# Worked example with crystals that contain oxygen and their Young's modulus, maximum zone-centre phonon frequency without LO shift and transverse speed of sound

In this example we computed the Young's modulus, maximum zone-centre phonon frequency without LO shift and transverse speed of sound of 11 crystals that contain oxygen. Every calculation used SevenNet-l3i5 and was run in SevenNet.

```
crystal,structure,Young's modulus (GPa),"max. phonon at Γ, no LO shift (cm⁻¹)",transverse speed of sound (km/s)
Ba2As2O5,P2_1/c,49.37,731.0,2.0
ZnSnO3,Cm,72.94,644.2,2.1
LaTaS2O2,R-3m,106.36,626.4,2.5
ZrSnPb2O6,Cm,142.06,657.6,2.6
Mg4Cd3O7,R-3m,169.98,576.5,3.4
Mg5Zn2O7,R-3m,202.85,606.8,4.2
Ba2ZrRuO6,P4/mmm,212.09,677.9,3.6
BaZrO3,cubic perovskite,221.45,471.8,3.9
Ba2TiTaO6,P4/mmm,222.64,552.2,3.5
TaAlPb2O6,Pmm2,239.86,702.5,3.2
Ba2SrHf3O9,P-3m1,242.16,790.4,3.5
```

As a rule, a higher Young's modulus went along with a higher transverse speed of sound in this table. The rule was a tendency, and it had exceptions. The trend did not hold for every pair. TaAlPb2O6 had the higher Young's modulus (239.86 GPa against 202.85 GPa), yet its transverse speed of sound (3.2 km/s) was lower than that of Mg5Zn2O7 (4.2 km/s). Ba2SrHf3O9 was also an exception: its Young's modulus was higher than that of BaZrO3 (242.16 GPa against 221.45 GPa), yet its transverse speed of sound was lower (3.5 km/s against 3.9 km/s). Looking down the Young's modulus column, we found the largest value for Ba2SrHf3O9 (242.16 GPa) and the smallest for Ba2As2O5 (49.37 GPa).